The following 10 films that contain titanium are listed with their work function and density of states near the Fermi level, as calculated in SIESTA 5.4.2 with PW91. All crystal structures come from a prior relaxation with PBE.

| crystal | crystal structure | film | work function (eV) | DOS within 0.2 eV of the Fermi level (states/eV per atom) |
|---|---|---|---|---|
| TiNiSi(010) | Pnma | 3.7 Å | 4.2 | 0.9 |
| Ti2CN(110) | P4/mmm | 4.3 Å | 3.1 | 0.4 |
| TiNbSi2(100) | Immm | 7.1 Å | 3.7 | 0.7 |
| TiSi(010) | Pnma | 9.1 Å | 3.7 | 0.6 |
| Zr4TiC5(100) | C2/m | 19.0 Å | 3.0 | 0.3 |
| TiNbN2(11-20) | P-6m2 | 5.9 Å | 3.4 | 0.6 |
| HfTiSi2(110) | P2_1/m | 12.0 Å | 3.1 | 0.6 |
| Ti2CrN3(010) | Immm | 4.2 Å | 3.3 | 0.4 |
| Ti3Sn(001) | Cmcm | 9.5 Å | 3.9 | 1.4 |
| TiAs(11-20) | P6_3/mmc | 5.5 Å | 4.2 | 0.7 |

The table shows a tendency toward a higher density of states near the Fermi level in crystals with a larger work function. The tendency does not hold for Ti2CrN3(010) and HfTiSi2(110). Although the work function of Ti2CrN3(010) (3.3 eV) is larger than that of HfTiSi2(110) (3.1 eV), its density of states near the Fermi level (0.4 states/eV per atom) is lower than that of HfTiSi2(110) (0.6 states/eV per atom). Ti3Sn(001) has the highest density of states near the Fermi level in the table (1.4 states/eV per atom), Zr4TiC5(100) the lowest (0.3 states/eV per atom). Mean density of states near the Fermi level: 0.5 states/eV per atom for the 3 crystals that contain nitrogen, 0.7 states/eV per atom for the rest.